### Ionisation energy, minimum direct gap and electron affinity of sheets that contain oxygen

Here we give calculated ionisation energy, minimum direct gap and electron affinity for 9 sheets that contain oxygen. All values come from PBE runs in Quantum ESPRESSO 7.5.

```
crystal   ionisation energy (eV)  minimum direct gap (eV)  electron affinity (eV)
CaMgH4O4                    4.70                    3.451                   1.253
GeSn3O4                     5.17                    2.759                   2.639
Cu2SO4                      5.44                    2.371                   3.351
Au2SO4                      5.94                    2.087                   4.275
TeO2                        6.08                    2.612                   3.479
Hg2MoO4                     6.99                    2.338                   4.662
IO3                         8.10                    1.933                   6.180
BrO3                        8.11                    0.908                   7.204
SnO2                        8.33                    3.150                   5.719
```

In this set, the minimum direct gap is largest for CaMgH4O4 (3.451 eV) and smallest for BrO3 (0.908 eV). On the whole, entries whose electron affinity is larger show a smaller minimum direct gap. Despite an electron affinity of 5.719 eV, larger than the 3.351 eV of Cu2SO4, SnO2 has a minimum direct gap of 3.150 eV, which is larger than the 2.371 eV of Cu2SO4.